### Table of formation energies for crystals that contain carbon

The table lists the formation energies of 12 crystals that contain carbon, calculated with PBE in VASP. The mean atomic mass requires no calculation beyond the formula.

```
crystal      structure  formation energy (eV/atom)  mean atomic mass (u)
In7CCl12           R-3                      -0.715                    62
Cs2CdFeC6N6      Fm-3m                      -0.176                    37
Er7Mn4C9          C2/m                      -0.339                    75
Hf3Al2Pb3C2      P-4m2                       0.302                   124
Ta5NbC2N4         Imm2                      -0.900                    90
Ho3Ni11C4       P6/mmm                      -0.151                    66
TaNb4C2N3        P-6m2                      -0.810                    62
NbAl4C4          P-3m1                      -0.230                    28
Si2GeSnC2         Imm2                       0.353                    45
Lu5Cr2B2C5        Cmmm                      -0.227                    76
SiSnC4            P3m1                       0.900                    32
Nb2CO            P-6m2                      -1.185                    53
```

Highest value of formation energy: SiSnC4, 0.900 eV/atom. Lowest value: Nb2CO, -1.185 eV/atom. Between the formation energy and the mean atomic mass there is no clear relation in this data.